## Computed electron affinity, band gap and ionisation energy of films with (11-20) faces that contain phosphorus

I computed electron affinity, band gap and ionisation energy for 11 films with (11-20) faces that contain phosphorus with PBE0@PBE, using GPAW. The results are in the table. Before computing the values, I relaxed the structures with r2SCAN.

| crystal | crystal structure | film | electron affinity (eV) | band gap (eV) | ionisation energy (eV) |
|---|---|---|---|---|---|
| Al2InP3(11-20) | P3m1 | 6.0 Å | 4.35 | 2.01 | 6.36 |
| GaInP2(11-20) | R3m | 6.0 Å | 4.20 | 1.86 | 6.06 |
| Al2SbP(11-20) | R3m | 16.6 Å | 3.70 | 1.72 | 5.42 |
| In2AsP(11-20) | P3m1 | 8.4 Å | 3.46 | 2.47 | 5.93 |
| CaCd2P2(11-20) | P-3m1 | 6.5 Å | 3.43 | 1.75 | 5.18 |
| Al2InBP4(11-20) | P3m1 | 7.5 Å | 3.30 | 2.72 | 6.03 |
| Al4SbAs2P(11-20) | P3m1 | 8.2 Å | 3.23 | 2.63 | 5.86 |
| NaSnP(11-20) | P6_3mc | 3.9 Å | 2.46 | 2.07 | 4.53 |
| Ba2TlPCl2(11-20) | P-6m2 | 6.7 Å | 1.91 | 1.50 | 3.41 |
| K4HgP2(11-20) | R-3m | 11.2 Å | 1.67 | 1.85 | 3.52 |
| Ca2PI(11-20) | R-3m | 17.2 Å | 1.66 | 3.01 | 4.67 |

The ionisation energy and the electron affinity tend to rise together in this table. One exception: Al2InBP4(11-20) has a higher ionisation energy than Al2SbP(11-20), 6.03 eV against 5.42 eV, but its electron affinity is smaller, 3.30 eV against 3.70 eV. I also find Al4SbAs2P(11-20) and CaCd2P2(11-20) out of line. With 5.86 eV for Al4SbAs2P(11-20) and 5.18 eV for CaCd2P2(11-20), Al4SbAs2P(11-20) has the higher ionisation energy. Its electron affinity, 3.23 eV, is still smaller than that of CaCd2P2(11-20), 3.43 eV. The ionisation energy is highest for Al2InP3(11-20), with 6.36 eV, and lowest for Ba2TlPCl2(11-20), with 3.41 eV. Averaged over the 4 crystals that contain indium, the ionisation energy is 6.09 eV. For the others it is 4.66 eV.